Values: distance to the site's neighbours, maximum gap near the Fermi level and change in volume per atom of 10 point defects in crystals that contain aluminium, obtained from PBEsol calculations run in VASP 6.6.1.

| crystal | crystal structure | defect | mean distance to neighbours (Å) | max. gap near the Fermi level (eV) | change in volume (%) |
|---|---|---|---|---|---|
| Al2O3 | R-3c | Li-doped, cell of 40 atoms | 2.051 | 5.9 | 0.860 |
| LaAlO3 | I4/mcm | 25% Ba | 2.731 | 3.8 | 1.805 |
| AlGaO3 | R3c | In-doped, cell of 40 atoms | 2.143 | 3.6 | 1.765 |
| AlN | Cmc2_1 | 6.25% Cd, +3% biaxial strain in the (10-10) plane | 2.187 | 3.2 | 1.040 |
| Li3AlGa2O6 | C2/m | Pb-doped, cell of 48 atoms | 2.387 | 3.0 | 8.093 |
| TaAlO4 | Cmmm | Ti-doped, cell of 24 atoms | 1.957 | 1.8 | -1.307 |
| Al4As3P | Amm2 | Te-doped, cell of 32 atoms | 2.695 | 1.3 | 1.789 |
| Al2AsP | R3m | Pb-doped, −1.2% biaxial strain in the (0001) plane, cell of 28 atoms | 2.688 | 0.8 | 1.622 |
| YSc3Al2N6 | Pmm2 | 16.7% O | 2.236 | 0.6 | -0.638 |
| AlGa2InP4 | P-4m2 | O-doped, cell of 32 atoms | 2.175 | 0.3 | -2.337 |

Crystals with a larger change in volume per atom mostly have a larger distance to the site's neighbours as well. In-doped AlGaO3 goes against this: its change in volume per atom is larger than that of YSc3Al2N6 with 16.7% O (1.765 % against -0.638 %), yet its distance to the site's neighbours is smaller (2.143 Å against 2.236 Å).

Li-doped Al2O3 is another exception: its change in volume per atom is larger than that of O-doped AlGa2InP4 (0.860 % against -2.337 %), yet its distance to the site's neighbours of 2.051 Å is smaller than the 2.175 Å of O-doped AlGa2InP4. With change in volume per atom 1.765 % for In-doped AlGaO3 and 1.789 % for Te-doped Al4As3P, the two are close, yet their distances to the site's neighbours differ clearly: 2.143 Å against 2.695 Å. The 3 crystals that contain phosphorus have a mean distance to the site's neighbours of 2.519 Å, the others one of 2.242 Å. The distance to the site's neighbours ranges from 1.957 Å for Ti-doped TaAlO4 to 2.731 Å for LaAlO3 with 25% Ba.